Table of Young's modulus, bulk modulus and formation energy for crystals that contain nickel

Using MACE, the Young's modulus, bulk modulus and formation energy of 14 crystals that contain nickel were calculated with MACE-MPA-0. The results are tabulated below.

| crystal | structure | Young's modulus (GPa) | bulk modulus (GPa) | formation energy (eV/atom) |
|---|---|---|---|---|
| CoNi2Pt | P2/m | 270.9 | 220 | −0.03 |
| FeCo4Ni3 | P-4m2 | 259.1 | 197 | −0.01 |
| FeCo3Ni6Ru2 | Cm | 254.3 | 202 | 0.08 |
| Nb2Co2NiPtSi4 | C222 | 229.1 | 233 | −0.55 |
| Fe2NiCuPt4 | Pmma | 223.3 | 215 | −0.20 |
| FeCo2Ni4Ag | Pmm2 | 211.3 | 178 | 0.13 |
| FeNi2Pt | Pmmm | 209.0 | 198 | −0.10 |
| Ni5Pd3 | P2/m | 203.4 | 184 | 0.05 |
| Ni8Si7Ge | Pm | 188.7 | 161 | −0.48 |
| NiPt3Si4 | Pm | 188.2 | 179 | −0.64 |
| Ni3RuSi2Ge2 | Pm | 179.8 | 154 | −0.42 |
| CoNiPd2 | P3m1 | 162.2 | 165 | 0.06 |
| AlNiCu2Ag | Pm | 111.3 | 117 | 0.08 |
| Al3Ni2Au3 | P4mm | 91.9 | 129 | −0.30 |

Within this set, the formation energy and the Young's modulus vary without a clear connection. FeCo2Ni4Ag shows the highest formation energy of the table and NiPt3Si4 the lowest.